## Crystals that contain oxygen: density, volume per atom and minimum direct gap

This table covers 14 crystals that contain oxygen. Their density, volume per atom and minimum direct gap were calculated with r2SCAN+D3(BJ) using VASP.

```
crystal    structure  density (g/cm³)  volume per atom (Å³)  minimum direct gap (eV)
KBiO2           R-3m             6.78                  17.1                      2.1
ZrO2            R-3m             5.43                  12.6                      4.6
GaN5O14          I-4             2.49                  12.1                      2.1
ZnAl2O4       spinel             4.66                   9.3                      4.8
H4C4NO          C2/c             1.55                   8.8                      2.8
Sr2PbO4         Pbam             6.79                  15.6                      2.1
LiLa4AuO8       Cmmm             7.24                  14.5                      2.1
NaNbSe2O7       Cmcm             4.27                  13.6                      2.8
AgBiCl2O        Cmcm             6.42                  20.9                      1.6
ZrMo2O8         C2/m             4.28                  14.5                      3.5
Sc2CdSnO6      P-3m1             5.39                  12.9                      0.8
TiAs2O6F2      P-3m1             3.66                  13.7                      2.9
Mg5ZnO6         P31m             3.36                  11.6                      3.7
MgSn3O4         Pmm2             5.40                  17.1                      2.2
```

- A larger volume per atom goes, on the whole, with a higher density.
- Against the trend, ZrMo2O8 combines a larger volume per atom than ZrO2 (14.5 Å³ versus 12.6 Å³) with a lower density (4.28 g/cm³ versus 5.43 g/cm³).
- Likewise, AgBiCl2O has a larger volume per atom than LiLa4AuO8 (20.9 Å³ compared with 14.5 Å³), while its density is lower, at 6.42 g/cm³ against 7.24 g/cm³.
- The density of a crystal equals its mean atomic mass over its volume per atom. For mass in u and volume in Å³, a factor of 1.6605 converts the result to g/cm³.
- AgBiCl2O shows the largest volume per atom in the table (20.9 Å³), while H4C4NO shows the smallest (8.8 Å³).